For 6 crystals of space group R3m that contain oxygen, GPAW 26.7.0 calculations at the revPBE level give the minimum direct gaps shown below. The structures used here were relaxed with PBEsol in advance. Mean atomic mass comes from the formula, not from the calculations.

```
crystal      mean atomic mass (u)  minimum direct gap (eV)
MgScGa3CdO8                 37.06                      2.5
BaSr2TiCrO8                 41.57                      1.5
BaSrTi2O6                   41.67                      2.1
BaSrZr2O6                   50.34                      3.4
ZrTiPb2O6                   64.95                      2.7
BaSrHf2O6                   67.79                      3.8
```

The minimum direct gap is largest for BaSrHf2O6, at 3.8 eV, and smallest for BaSr2TiCrO8, at 1.5 eV. As mean atomic mass rises, minimum direct gap mostly rises too. BaSr2TiCrO8 and MgScGa3CdO8 break the pattern. The mean atomic mass of BaSr2TiCrO8 is higher (41.57 u against 37.06 u), but its minimum direct gap is smaller (1.5 eV against 2.5 eV). Replacing one element by its heavier group neighbours raises the minimum direct gap each time: BaSrTi2O6 2.1 eV, BaSrZr2O6 3.4 eV, BaSrHf2O6 3.8 eV. Mean minimum direct gap: 2.1 eV for the 3 crystals that contain titanium, 3.2 eV for the rest.